Band gap and effective electron mass for crystals with the rock-salt structure

The table lists band gap and effective electron mass for 8 crystals with the rock-salt structure, calculated with LDA (VWN) in FLEUR MaX-R8.1. The structures used here were relaxed with PBEsol in advance. The mean atomic mass is derived from the formula alone.

| crystal | band gap (eV) | mean atomic mass (u) | electron mass (mₑ) |
|---|---|---|---|
| SrO | 3.15 | 51.81 | 0.500 |
| KF | 5.90 | 29.05 | 0.529 |
| SrS | 2.23 | 59.84 | 0.396 |
| SrTe | 1.55 | 107.61 | 0.337 |
| LiF | 8.99 | 12.97 | 0.909 |
| CsF | 5.20 | 75.95 | 0.393 |
| RbF | 5.40 | 52.23 | 0.456 |
| MgS | 2.59 | 28.18 | 0.337 |

The effective electron mass is mostly larger where the band gap is larger. Compare CsF with SrO. With 5.20 eV, CsF has the larger band gap (against 3.15 eV), yet its effective electron mass of 0.393 mₑ is smaller than the 0.500 mₑ of SrO. Replacing one element by its heavier group neighbours lowers the band gap each time: KF 5.90 eV, RbF 5.40 eV, CsF 5.20 eV. The largest band gap belongs to LiF (8.99 eV), the smallest to SrTe (1.55 eV). For the 4 crystals that contain fluorine, the mean band gap comes to 6.37 eV. The remaining crystals give 2.38 eV. As a rule, band gaps calculated with LDA (VWN) fall below measured values.